This table lists the density of states near the Fermi level and defect formation energy of 19 hydrogen interstitials. The values were calculated with PBE in VASP 6.6.1.

| crystal | crystal structure | defect | DOS within 0.4 eV of the Fermi level (states/eV per atom) | defect formation energy (eV) |
|---|---|---|---|---|
| WMoN2 | P6_3/mmc | H interstitial, cell of 33 atoms | 0.398 | 1.833 |
| Ta | bcc | H interstitial, cell of 33 atoms | 1.242 | −0.326 |
| Rh | hcp | H interstitial, cell of 37 atoms | 1.686 | 0.302 |
| TiTaAl4 | Amm2 | H interstitial, cell of 37 atoms | 0.446 | 0.435 |
| B3AsN2 | Imm2 | H interstitial, cell of 31 atoms | 0.064 | 1.414 |
| NbRu3 | Cu3Au type | H interstitial, cell of 33 atoms | 1.058 | −0.207 |
| NbMo2CN2 | P3m1 | H interstitial, cell of 25 atoms | 0.334 | 0.868 |
| Ru | hcp | H interstitial, cell of 37 atoms | 0.814 | 0.288 |
| SrLi4 | P6_3/mmc | H interstitial, cell of 31 atoms | 0.603 | −0.635 |
| Ga2SbP | R3m | H interstitial, cell of 29 atoms | 0.131 | 1.070 |
| TiAl4 | Immm | H interstitial, cell of 36 atoms | 0.625 | 0.017 |
| NbN | WC type | H interstitial, −0.8% biaxial strain in the (0001) plane, cell of 37 atoms | 0.092 | 0.907 |
| NbW2 | I4/mmm | H interstitial, −1.6% biaxial strain in the (001) plane, cell of 28 atoms | 0.411 | 0.252 |
| HfW5N6 | P-31m | H interstitial, cell of 37 atoms | 0.406 | 1.833 |
| Zr3TiN4 | Pmmm | H interstitial, cell of 33 atoms | 0.362 | 1.524 |
| Al3In | R-3m | H interstitial, −1.5% biaxial strain in the (111) plane, cell of 37 atoms | 0.429 | 0.585 |
| TaCu | R-3m | H interstitial, cell of 33 atoms | 0.719 | −0.156 |
| RuSi | CsCl type | H interstitial, cell of 33 atoms | 0.194 | 1.790 |
| Zr3HfCN3 | R3m | H interstitial, cell of 33 atoms | 0.297 | 1.320 |

The density of states near the Fermi level ranges from 0.064 states/eV per atom for the H interstitial in B3AsN2 to 1.686 states/eV per atom for the H interstitial in Rh. Crystals with a higher density of states near the Fermi level tend to have a lower defect formation energy. This is a general trend and not a strict rule. Comparing the H interstitial in HfW5N6 and the H interstitial in NbN shows an exception. The density of states near the Fermi level is higher for the H interstitial in HfW5N6 (0.406 states/eV per atom) than for the H interstitial in NbN (0.092 states/eV per atom). The defect formation energy, however, is higher for the H interstitial in HfW5N6 (1.833 eV) than for the H interstitial in NbN (0.907 eV). Compare the H interstitial in NbW2 and the H interstitial in HfW5N6. Their density of states near the Fermi level is almost the same, 0.411 states/eV per atom and 0.406 states/eV per atom. Their defect formation energy is not, with 0.252 eV for the H interstitial in NbW2 and 1.833 eV for the H interstitial in HfW5N6. I split the table into two groups. The 7 crystals that contain nitrogen have a mean density of states near the Fermi level of 0.279 states/eV per atom. For the rest, the mean is 0.697 states/eV per atom.

We consider only neutral defects. Each energy assumes that atoms are exchanged with the pure elements.